**Computed effective hole mass and band gap, sheets that contain tungsten**

Below are effective hole mass and band gap for 7 sheets that contain tungsten. All values come from LDA calculations run in SIESTA. The geometries come from a prior relaxation with PBE+D3(BJ).

```
crystal,form,hole mass (mₑ),band gap (eV)
WMoSe3S,4 layers,0.978,0.569
WMo2Se3S3,2 layers,1.079,1.108
WMoS4,2 layers,0.899,1.169
W3MoS8,2 layers,0.865,1.232
WMoSe4,single layer,0.584,1.586
WMoSeS3,single layer,0.528,1.698
W2SeS3,single layer,0.449,1.836
```

W2SeS3 has the largest band gap in the table (1.836 eV), and WMoSe3S has the smallest band gap (0.569 eV). Band gap and effective hole mass mostly change in opposite directions, with larger band gaps going along with smaller effective hole masses. WMo2Se3S3 and WMoSe3S go against this. WMo2Se3S3 has the larger band gap (1.108 eV against 0.569 eV), yet its effective hole mass, 1.079 mₑ, is larger than that of WMoSe3S, 0.978 mₑ.